This table holds the lattice parameter b, lattice parameter c and mean nearest-neighbour distance of 8 crystals of space group P2_12_12. The numbers come from SevenNet-l3i5 calculations run in SevenNet. No calculation is needed for the mean atomic mass. The formula gives it.

```
crystal,b (Å),c (Å),mean atomic mass (u),mean nearest-neighbour distance (Å)
ZrTiS4,6.2177,7.13,44.56,2.43
HfTiS4,6.1777,7.09,59.10,2.42
ZrNbO4,5.2916,5.80,41.35,2.04
ZrHfO4,5.2784,5.81,55.62,2.06
ZrTiO4,5.1570,5.73,33.85,1.97
GeSnO4,5.1118,5.62,42.56,1.95
ZrSiO4,5.0171,5.48,30.55,1.83
NbAlO4,5.0091,5.55,30.65,1.94
```

The lattice parameter b spans from 5.0091 Å for NbAlO4 to 6.2177 Å for ZrTiS4. Crystals with a larger lattice parameter b tend to have a larger lattice parameter c as well. Not all crystals follow it. ZrNbO4 has a larger lattice parameter b than ZrHfO4, 5.2916 Å versus 5.2784 Å. Its lattice parameter c, however, is smaller: 5.80 Å versus 5.81 Å.